# Density and mean nearest-neighbour distance of crystals that contain titanium

We calculated the density and mean nearest-neighbour distance of 10 crystals that contain titanium with PBE, using GPAW 26.7.0. The results are shown in the table below. The column with the mean atomic mass is different from the others, because it depends only on the formula and not on any calculation.

```
crystal       structure  density (g/cm³)  mean nearest-neighbour distance (Å)  mean atomic mass (u)
TiFe2Sn         Heusler              8.4                               2.6160                  69.6
CeTi2Ga2Sb         P4mm              6.4                               2.7938                  82.8
TiBi2S6            Fdd2              3.4                               2.2502                  73.1
TiWC             Pna2_1             10.7                               2.1085                  81.2
ScTiRu2          P4/mmm              7.9                               2.7196                  73.7
SrCaTiSnO6         Pmmm              5.1                               2.1404                  39.0
Zr2TiGe         Heusler              6.6                               2.9161                  75.7
TiC                P3m1              4.4                               2.0500                  29.9
TiCo2       cubic Laves              7.4                               2.4912                  55.2
Y2Ti2O7           Fd-3m              4.9                               2.0334                  35.0
```

As a rule, crystals with a larger mean nearest-neighbour distance also have a higher mean atomic mass, though the rule does not hold in every case. We can see an exception when we compare TiFe2Sn with TiWC. TiFe2Sn has the larger mean nearest-neighbour distance (2.6160 Å against 2.1085 Å), and yet its mean atomic mass of 69.6 u is lower than the 81.2 u of TiWC. Among these crystals, the mean nearest-neighbour distance is largest for Zr2TiGe, where it reaches 2.9161 Å. It is smallest for Y2Ti2O7, at 2.0334 Å. Looking only at the mean nearest-neighbour distance, we could hardly tell TiWC (2.1085 Å) from SrCaTiSnO6 (2.1404 Å). Their mean atomic mass, however, is clearly different, with 81.2 u for TiWC and 39.0 u for SrCaTiSnO6.